### Point defects in crystals that contain oxygen compared by distance to the site's neighbours, maximum gap near the Fermi level and change in volume per atom

Using the unnamed code with r2SCAN+D3(BJ)-ATM, distance to the site's neighbours, maximum gap near the Fermi level and change in volume per atom were calculated for 7 point defects in crystals that contain oxygen. The table gives the results.

```
crystal   crystal structure                                                             defect  mean distance to neighbours (Å)  max. gap near the Fermi level (eV)  change in volume (%)
SnO2                 rutile                                                           12.5% Se                             2.48                                 0.2                  13.3
CaGa2O4              spinel                                         Cd-doped, cell of 28 atoms                             2.13                                 3.2                  -0.6
KNbO3                  P4mm                                         Cl-doped, cell of 40 atoms                             2.46                                 2.1                   5.5
ThO2                 I4/mmm  Cl-doped, −2% biaxial strain in the (001) plane, cell of 24 atoms                             2.57                                 4.4                   2.5
LaY3O6                 P3m1                                         Lu-doped, cell of 40 atoms                             2.18                                 4.5                  -0.4
ZrO2                 P2_1/c                                                             25% Lu                             2.23                                 3.9                   3.0
Al4Bi2O9               Pbam                                         Zn-doped, cell of 30 atoms                             2.04                                 3.1                   2.1
```

At 13.3 %, the change in volume per atom of SnO2 with 12.5% Se is the largest in the set, while Cd-doped CaGa2O4 sits at the bottom with -0.6 %. In general, distance to the site's neighbours and change in volume per atom go up together here, with a few departures. Cl-doped ThO2 and Cl-doped KNbO3 go against this: Cl-doped ThO2 has the larger distance to the site's neighbours (2.57 Å against 2.46 Å), yet its change in volume per atom is smaller, 2.5 % against 5.5 %. For SnO2 with 12.5% Se the distance to the site's neighbours is 2.48 Å and for Cl-doped KNbO3 it is 2.46 Å, nearly equal. The change in volume per atom, however, is 13.3 % for SnO2 with 12.5% Se and 5.5 % for Cl-doped KNbO3.